Calculated density and mean nearest-neighbour distance of crystals that contain oxygen

Below are the density and mean nearest-neighbour distance of 8 crystals that contain oxygen. They come from PET-MAD-S 1.6 calculations in UPET 0.3.1. The mean atomic mass follows directly from the composition. It is not computed. Calculations of this kind cannot confirm that each crystal can be made. Some of them exist only on paper.

```
crystal    structure  mean atomic mass (u)  density (g/cm³)  mean nearest-neighbour distance (Å)
La2O3           Ia-3                  65.2             5.95                                 2.41
InGaZnO4         R3m                  44.8             6.40                                 1.98
ZnIn2SiO6        R-3                  41.9             6.70                                 1.89
ScGa2InO6      P-3m1                  39.5             5.83                                 1.98
HfTi3O8         P2/m                  37.5             5.70                                 1.97
Zn2SiO4        I-42d                  31.8             4.68                                 1.73
MgCdC2O6         R-3                  25.7             4.14                                 1.47
Mg2SiO4         Pnma                  20.1             3.23                                 1.75
```

The density is highest for ZnIn2SiO6, at 6.70 g/cm³, and lowest for Mg2SiO4, at 3.23 g/cm³. A trend links the two properties. When the density is higher, the mean atomic mass is usually higher as well. Compare ZnIn2SiO6 with La2O3. The density of ZnIn2SiO6 is higher, at 6.70 g/cm³ against 5.95 g/cm³. But its mean atomic mass is lower, at 41.9 u against 65.2 u. La2O3 is less dense than ZnIn2SiO6 despite its heavier atoms. The reason is the room they take up: the volume per atom is 18.201 Å³, against 10.382 Å³ for ZnIn2SiO6.